For 17 crystals of three elements, we calculated the density, maximum atomic spin moment and formation energy with PBEsol, running VASP. Here is what came out.

```
crystal    structure  density (g/cm³)  max. spin moment of an atom (μB)  formation energy (eV/atom)
CrHg2Ge2        Imm2              9.3                               3.6                        0.38
Mn3Cu5Ag2     P4/mmm              8.8                               3.4                        0.21
CoNi2Pd         P2/m             10.1                               1.8                        0.08
FeCo3Pt2        P3m1             13.9                               2.8                        0.06
NbCo10Mo         R-3              9.7                               1.1                        0.02
MnNi2Pt         Cmmm             12.4                               3.5                       −0.10
Mn3GaCo4      I4/mmm              8.8                               2.7                       −0.10
LiErAg2       P4/mmm              7.9                               2.4                       −0.18
Co4SiGe3       Im-3m              8.6                               0.6                       −0.19
Co3Ir3W2        Amm2             18.0                               0.5                       −0.22
Co3SiGe         P3m1              7.7                               0.8                       −0.29
VCo4Si        Pmc2_1              8.3                               0.4                       −0.37
BaFe2Se4      P6_322              4.7                               2.9                       −0.64
Na2CuO2        P-3m1              4.0                               0.5                       −0.74
CdNi2O4     I4_1/amd              6.5                               0.7                       −0.91
AlRu2O4       spinel              6.7                               0.5                       −1.32
NbVO4         Pmn2_1              5.3                               1.6                       −2.60
```

Of the crystals in the table, CrHg2Ge2 has the highest formation energy, at 0.38 eV/atom, and NbVO4 the lowest, at −2.60 eV/atom. On the whole, the formation energy follows the density upward, although some crystals may not fit the trend. A case that breaks the pattern is Co3Ir3W2 next to Mn3Cu5Ag2. Its density is higher, 18.0 g/cm³ compared with 8.8 g/cm³, and still its formation energy is lower, −0.22 eV/atom compared with 0.21 eV/atom. If we take only the 4 crystals that contain oxygen, their mean formation energy is −1.39 eV/atom, while the rest of the table averages −0.10 eV/atom.